This table covers formation energy and band gap for 15 crystals that contain sulfur. The numbers come from calculations. They were run in VASP with PBE.

```
crystal         structure  formation energy (eV/atom)  band gap (eV)
Ba5Sr3Zn4S12           Pm                      -1.656           2.17
WSO6                  R-3                      -1.219           1.91
MgZnSeS              Pmm2                      -1.025           1.97
Mg3Cd3TeSe2S3        P31m                      -0.899           1.37
MgMnS2                 Cm                      -0.853           0.30
NaMo3S3            P6_3/m                      -0.733           0.00
NbCu3Se3S             R3m                      -0.557           1.40
Pb2SeS               P4mm                      -0.547           0.42
Cd2Pb2Se3S             Pm                      -0.512           0.53
Cr2FeSe2S2           C2/m                      -0.498           0.00
Cd3SeS2            I4/mmm                      -0.481           0.00
Cd4Hg2TeS5           P3m1                      -0.434           0.00
Sn3PbSeS3          P4/mmm                      -0.420           0.00
TlFe3S3            P6_3/m                      -0.378           0.00
Ge6Sn3Te3Se4S2         Cm                      -0.221           0.46
```

There is an inverse trend here. Where the band gap is larger, the formation energy is mostly lower. Ge6Sn3Te3Se4S2 and NaMo3S3 break this trend. Ge6Sn3Te3Se4S2 has the larger band gap of the two, 0.46 eV against 0.00 eV. Yet its formation energy is higher: -0.221 eV/atom against -0.733 eV/atom.

Cd2Pb2Se3S and MgMnS2 likewise go against the tendency. The band gap of Cd2Pb2Se3S is 0.53 eV, and that of MgMnS2 is 0.30 eV. The larger band gap belongs to Cd2Pb2Se3S. Even so, Cd2Pb2Se3S has the higher formation energy. Its value is -0.512 eV/atom, compared with -0.853 eV/atom for MgMnS2. Ge6Sn3Te3Se4S2 has the highest formation energy in the table, at -0.221 eV/atom. Ba5Sr3Zn4S12 has the lowest, at -1.656 eV/atom.

A calculated result says nothing about synthesis. Some of these crystals have only been predicted.